The table lists the formation energy and minimum direct gap of 21 crystals that contain bismuth, calculated with PBEsol in VASP 6.6.1. Values of the mean atomic mass were not calculated but follow from the composition stated in the formula.

```
crystal      structure  formation energy (eV/atom)  mean atomic mass (u)  minimum direct gap (eV)
InBiO3              Cm                     -1.4138                    74                     2.83
BiPO4             Cmcm                     -2.0426                    51                     4.07
Cs2BiSbTe4        C2/m                     -0.5635                   138                     1.21
ScBi3O6           P3m1                     -1.7413                    77                     1.65
VPb2BiO6          Amm2                     -1.6447                    77                     1.25
ZrTiCo2Bi2       P-4m2                     -0.4154                   112                     0.98
Li3BiO4          I-42m                     -1.5653                    37                     1.39
SrCdBiF         P4/nmm                     -1.6994                   107                     0.41
Al3BiAs2          Imm2                     -0.2214                    73                     0.60
K2LiBiI6         Fm-3m                     -1.1304                   106                     2.24
LuAl2BiO6        Fm-3m                     -2.7014                    53                     2.48
Ca8Bi3SbO2        Amm2                     -1.6071                    79                     1.05
LaAl2BiO6        P-3m1                     -2.5909                    50                     2.47
BaYbMg4Bi4        C2/m                     -0.5947                   124                     0.34
TlBiTeSe           R3m                     -0.3446                   155                     0.18
K2BiSbS4          C2/m                     -0.7738                    67                     1.45
Mg2Bi2O7          C2/m                     -1.4454                    53                     0.60
Y2Pd2BiSb          R3m                     -1.0656                   120                     0.58
Al2Ga2Bi2O9       Pbam                     -2.1524                    50                     2.64
AlBiO3            P4mm                     -2.1987                    57                     2.42
NbBiO4            Pnna                     -2.2218                    61                     3.07
```

BiPO4 has the largest minimum direct gap in the table, 4.07 eV. The smallest value, 0.18 eV, belongs to TlBiTeSe. The table shows a tendency for the minimum direct gap and the formation energy to vary in opposite directions. K2BiSbS4 and SrCdBiF are one exception. K2BiSbS4 has the larger minimum direct gap of the two, 1.45 eV compared with 0.41 eV, while its formation energy, -0.7738 eV/atom, is higher than that of SrCdBiF, -1.6994 eV/atom. InBiO3 and ScBi3O6 also run counter to the tendency. Although InBiO3 has the larger minimum direct gap, at 2.83 eV compared with 1.65 eV, its formation energy of -1.4138 eV/atom is higher than the -1.7413 eV/atom of ScBi3O6. It cannot be inferred from these calculations that all of the crystals are obtainable in practice, and some have so far been proposed only theoretically.